We calculated the distance to the site's neighbours, change in volume per atom and substitution energy of 16 gallium-doped crystals that contain aluminium with PET-OMAD-S, using UPET, and the results are collected in the following table.

```
crystal,crystal structure,defect,mean distance to neighbours (Å),change in volume (%),substitution energy (eV)
Al2O3,C2/m,"Ga-doped, cell of 30 atoms",1.991,1.129,2.99
AlCoO3,R-3,"Ga-doped, cell of 40 atoms",1.978,0.804,2.95
AlNi,CsCl type,"Ga-doped, cell of 32 atoms",2.484,0.047,0.50
Al8CuPt3,Cmmm,"Ga-doped, cell of 24 atoms",2.552,0.067,0.41
NaAlSi,P4/nmm,"Ga-doped, cell of 24 atoms",2.564,0.036,0.18
SrAl2Si2,P-3m1,"Ga-doped, cell of 30 atoms",2.528,-0.071,0.13
Al4InSbAs4,Imm2,"Ga-doped, cell of 30 atoms",2.548,-0.077,0.13
TaAl5CuMo,P4/mmm,"Ga-doped, cell of 32 atoms",2.768,-0.093,0.13
ZnAl4Pd,I222,"Ga-doped, −1.2% biaxial strain in the (100) plane, cell of 24 atoms",2.643,0.404,0.07
NbAl2Ni,I-4m2,"Ga-doped, cell of 36 atoms",2.744,-0.103,0.05
Ta3Al5,P4/mmm,"Ga-doped, cell of 32 atoms",2.833,-0.022,0.03
TiAl3,Cu3Au type,"Ga-doped, cell of 64 atoms",2.791,-0.084,-0.05
V2AlC,P6_3/mmc,"Ga-doped, cell of 32 atoms",2.790,-0.136,-0.07
ZrAl3,I4/mmm,"Ga-doped, cell of 36 atoms",2.911,-0.187,-0.09
Ti3AlC,Pm-3m,"Ga-doped, cell of 40 atoms",2.917,-0.209,-0.21
Zr4AlCdC2,P-6m2,"Ga-doped, −0.75% biaxial strain in the (0001) plane, cell of 32 atoms",3.150,-0.293,-0.35
```

- In general, a larger distance to the site's neighbours is accompanied by a lower substitution energy.
- An exception is Ga-doped Al8CuPt3: its distance to the site's neighbours (2.552 Å) is larger than that of Ga-doped SrAl2Si2 (2.528 Å), yet its substitution energy (0.41 eV) is higher than that of Ga-doped SrAl2Si2 (0.13 eV).
- Ga-doped NaAlSi and Ga-doped Al4InSbAs4 likewise do not follow the tendency. With 2.564 Å, the distance to the site's neighbours of Ga-doped NaAlSi is larger than the 2.548 Å of Ga-doped Al4InSbAs4, but its substitution energy (0.18 eV) is higher than that of Ga-doped Al4InSbAs4 (0.13 eV).

Only neutral defects are treated, and their energies are referenced to the pure elements, with which atoms are exchanged.